For 18 crystals that contain titanium, I calculated the minimum direct gaps with rev-vdW-DF2 as implemented in VASP 6.6.1. The results are collected in the following table. All calculations used structures that had previously been relaxed with PBE. Note on the mean atomic mass: it follows from the formula and does not depend on the calculations.

```
crystal             mean atomic mass (u)  minimum direct gap (eV)
Hf3TiSe8 (Pmm2)                    101.3                     0.54
HfTiPb2O6 (P4mm)                    73.7                     2.83
TiSnPb2O6 (P4mm)                    67.7                     2.06
ZrTiPb2O6 (P4mm)                    64.9                     2.88
Hf3TiO8 (Pmm2)                      59.3                     2.76
Hf3TiO8 (P4/mmm)                    59.3                     1.41
Ba2TiSnO6 (P4/mmm)                  53.7                     2.60
Ba2ZrTiO6 (P4/mmm)                  51.0                     2.26
Ba3ZrTi2O9 (Pmm2)                   49.5                     2.55
SrTi2PbO6 (P4/mmm)                  48.7                     1.97
BaTiO3 (P6_3/mmc)                   46.6                     1.66
CaTi2PbO6 (P4/mmm)                  43.9                     2.01
HfTi2O6 (C2)                        41.1                     3.79
TiSnO4 (Cmmm)                       38.4                     1.61
ZrTiO4 (P4/nbm)                     33.8                     2.90
SrCaTi2O6 (Pmm2)                    31.9                     2.35
Ti3GeO8 (P2/m)                      28.7                     1.54
MgTiO3 (R-3)                        24.0                     3.52
```

Of the crystals in the table, HfTi2O6 has the largest minimum direct gap (3.79 eV) and Hf3TiSe8 the smallest (0.54 eV). The mean atomic mass and the minimum direct gap do not appear to be related in any clear way here.